Calculated work function and mean nearest-neighbour distance for films with (110) faces

Below are work function and mean nearest-neighbour distance of 10 films with (110) faces. All values come from PBE calculations in VASP.

\begin{tabular}{lrrrr}
\hline
crystal & crystal structure & film & work function (eV) & mean nearest-neighbour distance (Å) \\
\hline
MoAs(110) & Pnma & 8.9 Å & 4.5 & 2.48 \\
Al2CoPtRu2(110) & P4mm & 6.2 Å & 4.8 & 2.50 \\
Al2Ni3Cu(110) & – & 12 Å, Cu at the surface & 4.8 & 2.45 \\
In3Ge2Te5(110) & – & 11 Å, Ge at the surface & 4.5 & 2.96 \\
Ni3Se4(110) & C2/m & 10.4 Å & 5.1 & 2.35 \\
Al2Pd3(110) & I4/mmm & 4.4 Å & 4.6 & 2.52 \\
Li5Ga6Ru5Si4(110) & – & 11 Å, Si at the surface & 4.1 & 2.53 \\
Fe3Ru2(110) & – & 10 Å, Ru at the surface & 5.2 & 2.45 \\
Al3Co(110) & P4/mmm & 3.9 Å & 4.5 & 2.53 \\
Li3In(110) & Fm-3m & 4.7 Å & 3.1 & 2.87 \\
\hline
\end{tabular}

The mean nearest-neighbour distance is largest for In3Ge2Te5(110), at 2.96 Å, and smallest for Ni3Se4(110), at 2.35 Å. Crystals with a larger mean nearest-neighbour distance mostly have a smaller work function. One exception is In3Ge2Te5(110) compared with Li5Ga6Ru5Si4(110): its mean nearest-neighbour distance is larger (2.96 Å against 2.53 Å), but its work function is larger (4.5 eV against 4.1 eV).